**Calculated mean nearest-neighbour distance and formation energy for crystals of space group Cm that contain germanium**

Below you'll find the mean nearest-neighbour distance and formation energy of 9 crystals of space group Cm that contain germanium. Everything was calculated in GPAW at the r2SCAN level. The mean atomic mass follows directly from the chemical formula, so no calculation was needed for it.

```
crystal,mean nearest-neighbour distance (Å),mean atomic mass (u),formation energy (eV/atom)
Ge3C5,1.778,34.7,0.695
Si5Ge2C5,1.836,28.8,0.577
Si6Ge3Sn2C,2.287,53.0,0.275
HfSi5Ge6,2.414,62.9,0.137
Si2GeSn5,2.636,90.3,0.103
Si3Ge5,2.403,55.9,0.092
Pt3W2Ge,2.664,170.9,-0.057
GeSb2Te2S2,2.550,90.8,-0.088
WMo2Si5Ge,2.591,65.4,-0.336
```

The highest formation energy in the table belongs to Ge3C5, at 0.695 eV/atom, and the lowest to WMo2Si5Ge, at −0.336 eV/atom. Mean atomic mass and formation energy mostly pull in opposite directions in this table. It doesn't hold for Pt3W2Ge compared with WMo2Si5Ge. Its mean atomic mass is higher (170.9 u against 65.4 u), yet its formation energy, at −0.057 eV/atom, is higher than that of WMo2Si5Ge, at −0.336 eV/atom. The 3 crystals that contain carbon have a mean formation energy of 0.516 eV/atom, the rest −0.025 eV/atom.